## Films with (010) faces, calculated ionisation energy and minimum direct gap

The following ionisation energy and minimum direct gap values were obtained from SIESTA 5.4.2 calculations with vdW-DF. The set comprised 10 films with (010) faces. All calculations used structures previously relaxed at the PBEsol level.

```
crystal          crystal structure                               film  ionisation energy (eV)  minimum direct gap (eV)
SiGe3F(010)                      –   13 Å, H-capped, F at the surface                     7.1                     0.36
SiGe3Br(010)                     –  13 Å, H-capped, Br at the surface                     5.3                     0.37
SiGe3Cl(010)                     –  13 Å, H-capped, Cl at the surface                     5.8                     0.41
SiGe3H(010)                      –   13 Å, H-capped, H at the surface                     4.5                     0.52
AlGaSe3(010)                    Cm                              3.8 Å                     5.0                     1.01
Al2CdSnSb4(010)                 Cm                              4.5 Å                     4.9                     1.21
Al3GaS6(010)                    Cm                              7.2 Å                     5.8                     1.54
AlGa3SbAs3(010)                 Cm                              4.1 Å                     5.1                     1.80
Ta2O5(010)                    Pmmn                             13.0 Å                     5.4                     2.00
YVPb2O6(010)                  Amm2                             12.4 Å                     6.1                     2.18
```

- Of all entries, SiGe3F(010) had the highest ionisation energy (7.1 eV) and SiGe3H(010) the lowest (4.5 eV).
- Across these crystals, the ionisation energy gave no useful indication of the minimum direct gap.
- Similar ionisation energy did not mean similar minimum direct gap here: AlGaSe3(010) and AlGa3SbAs3(010) had 5.0 eV and 5.1 eV, but 1.01 eV and 1.80 eV.